This entry collects calculated values of the mean nearest-neighbour distance, longitudinal speed of sound, band gap and density for 10 crystals of space group P3m1. All calculations were carried out in SIESTA 5.4.2 at the WC level.

| crystal | mean nearest-neighbour distance (Å) | longitudinal speed of sound (km/s) | band gap (eV) | density (g/cm³) |
|---|---|---|---|---|
| MgZnS2 | 2.374 | 5.563 | 2.5 | 2.981 |
| CuAsS2 | 2.320 | 5.393 | 0.5 | 4.645 |
| Zn3CdSeS3 | 2.382 | 4.599 | 0.8 | 4.646 |
| Ga2AsP | 2.398 | 5.426 | 0.9 | 4.680 |
| GaAlSb2 | 2.669 | 4.367 | 0.2 | 4.807 |
| Mg2HgTe2Se | 2.726 | 3.378 | 0.8 | 5.061 |
| Ga2SbAs | 2.526 | 4.351 | 0.0 | 5.334 |
| GeSn | 2.647 | 3.971 | 0.0 | 5.414 |
| MgHgSe2 | 2.624 | 3.388 | 0.4 | 5.614 |
| B2SbAs | 2.140 | 6.576 | 0.7 | 5.628 |

Among the crystals listed, B2SbAs has the highest longitudinal speed of sound, at 6.576 km/s, and Mg2HgTe2Se the lowest, at 3.378 km/s. Taken as a whole, the data suggest that a higher longitudinal speed of sound is usually accompanied by a smaller mean nearest-neighbour distance. GaAlSb2 and MgHgSe2 illustrate that the relation is not strict: GaAlSb2 has the higher longitudinal speed of sound of the two (4.367 km/s against 3.388 km/s), yet the larger mean nearest-neighbour distance (2.669 Å against 2.624 Å).